Crystals that contain germanium and their mean nearest-neighbour distance, density and band gap

The table below lists the mean nearest-neighbour distance, density and band gap of 13 crystals that contain germanium, as calculated with SCAN in GPAW. The column for mean atomic mass follows from the formula of each crystal and does not depend on the calculations.

| crystal | mean nearest-neighbour distance (Å) | density (g/cm³) | mean atomic mass (u) | band gap (eV) |
|---|---|---|---|---|
| GeO2 (P4_2/mnm) | 1.8793 | 6.23 | 34.9 | 2.28 |
| HfGeO3 (cubic perovskite) | 2.2043 | 7.36 | 59.8 | 1.66 |
| CoSiGe (P4/nmm) | 2.3419 | 6.56 | 53.2 | 0.00 |
| CoNiSiGe (Pmm2) | 2.3434 | 7.74 | 54.6 | 0.00 |
| Si3Ge (Fmm2) | 2.3597 | 2.99 | 39.2 | 0.33 |
| Si7Ge (P-43m) | 2.3603 | 2.75 | 33.7 | 0.60 |
| Si3Ge (P3m1) | 2.3672 | 3.15 | 39.2 | 0.61 |
| SiGe (Pmma) | 2.3834 | 3.92 | 50.4 | 0.56 |
| SiGe (zinc blende) | 2.4005 | 3.93 | 50.4 | 0.78 |
| NiPd2PtGe4 (Pm) | 2.4240 | 10.34 | 94.6 | 0.00 |
| Si3Ge4Sn (P3m1) | 2.4261 | 4.46 | 61.7 | 0.00 |
| Ge5Sn3 (P-43m) | 2.5540 | 5.51 | 89.9 | 0.00 |
| Ba3Al3SiGe2 (R32) | 2.8586 | 4.36 | 74.0 | 0.00 |

A larger band gap is usually accompanied by a lower mean atomic mass in this table. Not every pair follows the trend. HfGeO3, whose band gap is larger than that of Si3Ge (Fmm2) (1.66 eV versus 0.33 eV), has a mean atomic mass of 59.8 u, which is higher than the 39.2 u found for Si3Ge (Fmm2). The 9 crystals that contain silicon have a mean band gap of 0.32 eV, compared with 0.98 eV for the others.